Calculated values of Poisson's ratio, longitudinal speed of sound and elastic constant C33 are given below for 16 crystals of space group P-4m2. All calculations used PET-MAD-S 1.6 and were run in UPET.

```
crystal,Poisson's ratio,longitudinal speed of sound (km/s),C33 (GPa)
Zr2AlSb3,0.25,4.7,162.7
Al4AsP3,0.25,7.1,117.0
Al4As3P,0.25,6.1,107.3
Al4Sb3As,0.26,4.8,83.0
AlGa3Sb4,0.26,4.1,74.0
GaInAs2,0.27,4.3,88.2
GaAlSb2,0.27,4.2,74.0
LiIn3Sb2Te2,0.29,3.2,39.9
In4Sb3As,0.29,3.7,64.6
SiGeSn6,0.29,3.7,64.7
In2SbAs,0.30,3.8,67.9
Ga3AgAs2Te2,0.30,3.9,83.4
GaCuSe2,0.31,4.3,91.8
GeSn2Pb,0.31,3.3,58.7
MgHgSe2,0.35,3.4,54.9
Cd6Te5S,0.35,3.2,50.4
```

For elastic constant C33, the extremes are Zr2AlSb3 at 162.7 GPa and LiIn3Sb2Te2 at 39.9 GPa, the former being the highest and the latter the lowest in the table. On the whole, crystals with a higher elastic constant C33 also have a higher longitudinal speed of sound. GaCuSe2 and Al4Sb3As are an exception: the elastic constant C33 of GaCuSe2 is higher (91.8 GPa against 83.0 GPa), but its longitudinal speed of sound of 4.3 km/s is lower than that of Al4Sb3As (4.8 km/s). Zr2AlSb3 and Al4As3P are a further exception: Zr2AlSb3 has the higher elastic constant C33 (162.7 GPa against 107.3 GPa), yet its longitudinal speed of sound, at 4.7 km/s, is lower than that of Al4As3P at 6.1 km/s. Splitting the table, the 6 crystals that contain aluminium give a mean elastic constant C33 of 103.0 GPa and the others 66.5 GPa.